Table of work function and density of states near the Fermi level for films that contain strontium

r2SCAN calculations in the unnamed code gave the work function and density of states near the Fermi level listed here for 12 films that contain strontium. All crystal structures had been relaxed with another method, PBEsol, before these runs.

| crystal | crystal structure | film | work function (eV) | DOS within 0.2 eV of the Fermi level (states/eV per atom) |
|---|---|---|---|---|
| BaSrVO4(001) | – | 13 Å, Ba at the surface | 1.2 | 0.280 |
| Sr2VO4(001) | I4/mmm | 12.6 Å | 2.0 | 0.330 |
| Sr2LiGe3(010) | Pnnm | 11.7 Å | 2.4 | 0.173 |
| SrCaVO4(001) | – | 13 Å, Ca at the surface | 2.8 | 0.411 |
| BaSrCa8(110) | P4/m | 12.4 Å | 2.8 | 1.217 |
| Sr3Zn4Sb4(110) | Immm | 19.7 Å | 3.0 | 0.273 |
| SrVPbO4(001) | – | 13 Å, Pb at the surface | 3.0 | 0.361 |
| Sr2FeClO3(100) | P4/nmm | 9.7 Å | 3.1 | 0.119 |
| SrAg2(110) | Imma | 6.0 Å | 3.2 | 0.366 |
| Ba2SrPt3Sb3(10-10) | R32 | 9.1 Å | 3.4 | 0.502 |
| SrNiAgAs2(100) | I-4m2 | 6.4 Å | 3.8 | 0.479 |
| Sr2HfRuO6(100) | I4/m | 11.2 Å | 4.3 | 0.154 |

There is no clear link between work function and density of states near the Fermi level here.